## Table of minimum optical phonon frequency, maximum zone-centre phonon frequency without LO shift, longitudinal speed of sound and density for crystals that contain molybdenum

We have now calculated the minimum optical phonon frequency, maximum zone-centre phonon frequency without LO shift, longitudinal speed of sound and density for 7 crystals that contain molybdenum, using PBEsol in the unnamed code, and the results are collected in the table.

| crystal | structure | min. optical phonon at Γ (cm⁻¹) | max. phonon at Γ, no LO shift (cm⁻¹) | longitudinal speed of sound (km/s) | density (g/cm³) |
|---|---|---|---|---|---|
| TiTaMo | P3m1 | 164.48 | 216.3 | 5.0 | 11.0 |
| Ti2MoGe2 | P4/mbm | 101.38 | 341.2 | 6.3 | 7.3 |
| NbMo3 | Immm | 178.76 | 269.0 | 6.4 | 10.0 |
| AlRu2Mo3 | P4/mmm | 92.78 | 341.4 | 6.4 | 9.9 |
| CrMo3N4 | P-6m2 | 114.62 | 634.9 | 8.8 | 8.8 |
| Mo6As5P | P-62m | 132.80 | 375.0 | 6.5 | 8.7 |
| Ta2MoC3 | P-3m1 | 106.63 | 679.3 | 7.0 | 12.8 |

The longitudinal speed of sound is highest for CrMo3N4 and lowest for TiTaMo, with values of 8.8 km/s and 5.0 km/s. As a rough rule here, the higher the longitudinal speed of sound, the higher the maximum zone-centre phonon frequency without LO shift. NbMo3 and Ti2MoGe2 go against this. The longitudinal speed of sound of NbMo3 is higher (6.4 km/s versus 6.3 km/s), but its maximum zone-centre phonon frequency without LO shift, 269.0 cm⁻¹, is lower than the 341.2 cm⁻¹ of Ti2MoGe2.